## Bulk modulus and electronic permittivity for a set of crystals that contain hafnium

Calculations with PBEsol in VASP provided the bulk modulus and electronic permittivity of 14 crystals that contain hafnium, which are summarized in the table below.

| crystal | structure | bulk modulus (GPa) | electronic relative permittivity |
|---|---|---|---|
| HfPdGe | half-Heusler | 151 | 18.5 |
| ZrHfTeO3 | Pmm2 | 40 | 10.4 |
| Zr3HfO8 | P-42m | 195 | 5.5 |
| Zr3HfO8 | I-42m | 194 | 5.5 |
| ZrHfO4 | P-4m2 | 199 | 5.4 |
| ZrHf2SnO8 | P1 | 211 | 4.9 |
| Ba2ZrHfO6 | P4/mmm | 168 | 4.8 |
| ZrHfTiSiO8 | P2 | 197 | 4.8 |
| Ba3HfSn2O9 | P-3m1 | 160 | 4.6 |
| HfGe2SnO8 | Cmmm | 220 | 4.6 |
| HfGeSn2O8 | P2/m | 209 | 4.6 |
| Hf2SiGeO8 | Cmm2 | 234 | 4.5 |
| Hf2SiGeO8 | Cmmm | 243 | 4.5 |
| HfSiGeSnO8 | Pm | 231 | 4.4 |

The highest bulk modulus in the table belongs to Hf2SiGeO8 (Cmmm), at 243 GPa, and the lowest to ZrHfTeO3, at 40 GPa. There is a general tendency for the electronic permittivity to be lower in crystals whose bulk modulus is higher. An exception is found in ZrHfO4 and Ba3HfSn2O9. The bulk modulus is 199 GPa for ZrHfO4 and 160 GPa for Ba3HfSn2O9, so ZrHfO4 has the higher bulk modulus, while its electronic permittivity, 5.4, is higher than that of Ba3HfSn2O9, 4.6. Averaged over the 4 crystals that contain silicon, the bulk modulus is 226 GPa. For the remaining crystals the average is 175 GPa.